**Table of bulk modulus, elastic constant C33 and minimum optical phonon frequency: crystals that contain tungsten**

Calculated with rVV10 in the unnamed code, the bulk modulus, elastic constant C33 and minimum optical phonon frequency of 17 crystals that contain tungsten are collected in the table below.

```
crystal     structure  bulk modulus (GPa)  C33 (GPa)  min. optical phonon at Γ (cm⁻¹)
Ag2WSe4         I-42m                  25         27                            37.87
WMoTe4          P-6m2                  40         50                            21.95
WTe2              R3m                  41         46                           116.22
WTe2         P6_3/mmc                  41         51                            20.94
W4Te7Se          P3m1                  42         52                            14.11
W2Te3Se          P3m1                  43         53                            20.84
W4Te3Se3S2       P3m1                  48         56                            14.03
WMoSe4          P-6m2                  51         56                            22.45
TaW3Se2S6        P3m1                  57         59                            14.41
NbWMo2S8        P-6m2                  57         59                            17.52
W4TeS7           P3m1                  58         57                            15.52
TaWS4           P-6m2                  58         60                            20.92
WMoS4           P-6m2                  59         57                            26.84
W2MoO6           P3m1                 110         66                            21.44
W3MoO8          P-6m2                 110         68                            16.30
WO2               R3m                 112         66                           464.52
WO2          P6_3/mmc                 112         68                            23.27
```

Down the group, the bulk modulus falls without a break: WMoS4 59 GPa, WMoSe4 51 GPa, WMoTe4 40 GPa. In most pairs, the crystal with the higher elastic constant C33 also has the higher bulk modulus. The tendency fails for TaW3Se2S6 and W4TeS7. Although TaW3Se2S6 has the higher elastic constant C33, 59 GPa against 57 GPa, its bulk modulus of 57 GPa is lower than the 58 GPa of W4TeS7. Averaged over the 4 crystals that contain oxygen, the bulk modulus is 111 GPa, against 48 GPa for the rest.